Computed densities across crystals that contain boron

Table of densities, calculated with PBE in VASP 6.6.1, covering 9 crystals that contain boron. Mean atomic masses were taken from the formulae and are not outputs of the runs. PBE generally overestimates volumes a little. Densities are therefore slightly underestimated.

```
crystal   structure  density (g/cm³)  mean atomic mass (u)
Al2B2N       I4/mmm              2.4                 17.92
BP           P6_122              1.9                 20.89
B2P3           P6mm              3.3                 22.91
TiB       rock salt              4.2                 29.34
BaAl2B4        Cmmm              3.7                 33.50
CrCdB3         P4mm              5.6                 39.37
WB3      Cu3Au type             10.3                 54.07
ReB3         P4/mmm             10.7                 54.66
Pr2B         I4/mcm              6.6                 97.54
```

Of all entries, ReB3 shows the highest density (10.7 g/cm³) and BP the lowest (1.9 g/cm³). On the whole, crystals with a higher mean atomic mass also have a higher density, though not without exception.

Against the trend, BP has a density of 1.9 g/cm³, lower than the 2.4 g/cm³ of Al2B2N, even though its mean atomic mass of 20.89 u is higher than the 17.92 u of Al2B2N. Although its atoms are heavier, BP is less dense than Al2B2N because its volume per atom is larger, 18.0 Å³ compared with 12.2 Å³.